## Films with (11-20) faces that contain aluminium: density of states near the Fermi level and surface energy

Listed below are 13 films with (11-20) faces that contain aluminium together with their density of states near the Fermi level and surface energy, as calculated in VASP 6.6.1 at the PBEsol level.

\begin{tabular}{lrrrr}
\hline
crystal & crystal structure & film & DOS within 0.2 eV of the Fermi level (states/eV per atom) & surface energy (J/m²) \\
\hline
VAl(11-20) & WC type & 4.1 Å & 0.979 & 2.0 \\
TiAl(11-20) & WC type & 7.1 Å & 0.910 & 1.7 \\
AlNiCu2(11-20) & R-3m & 3.9 Å & 0.889 & 1.8 \\
Al2Co(11-20) & P-3m1 & 6.9 Å & 0.822 & 1.8 \\
TiNbAlC(11-20) & P-3m1 & 4.6 Å & 0.748 & 2.8 \\
Ta2AlC(11-20) & R-3m & 4.6 Å & 0.625 & 2.8 \\
TiAl2W3C2(11-20) & P3m1 & 7.5 Å & 0.616 & 2.8 \\
Al6NiPt3(11-20) & P3m1 & 4.2 Å & 0.584 & 1.7 \\
CaAlSi(11-20) & P-6m2 & 6.3 Å & 0.566 & 1.1 \\
Al3Ir(11-20) & R-3m & 8.6 Å & 0.466 & 1.7 \\
Al3Ag(11-20) & P-6m2 & 10.1 Å & 0.435 & 1.1 \\
Li4AlCu2Ag(11-20) & R-3m & 4.2 Å & 0.409 & 0.6 \\
AlCuAg(11-20) & P3m1 & 7.0 Å & 0.286 & 1.2 \\
\hline
\end{tabular}

- There is a tendency, rather than a strict rule, for a higher density of states near the Fermi level to accompany a higher surface energy.
- The trend does not hold for TiAl(11-20) and TiAl2W3C2(11-20). Although the density of states near the Fermi level of TiAl(11-20) is higher (0.910 states/eV per atom against 0.616 states/eV per atom), its surface energy of 1.7 J/m² is lower than the 2.8 J/m² of TiAl2W3C2(11-20).
- If we separate out the 3 crystals that contain silver, their mean density of states near the Fermi level comes to 0.377 states/eV per atom, compared with 0.721 states/eV per atom for the rest.
- Of the crystals listed, VAl(11-20) has the highest density of states near the Fermi level (0.979 states/eV per atom) and AlCuAg(11-20) the lowest (0.286 states/eV per atom).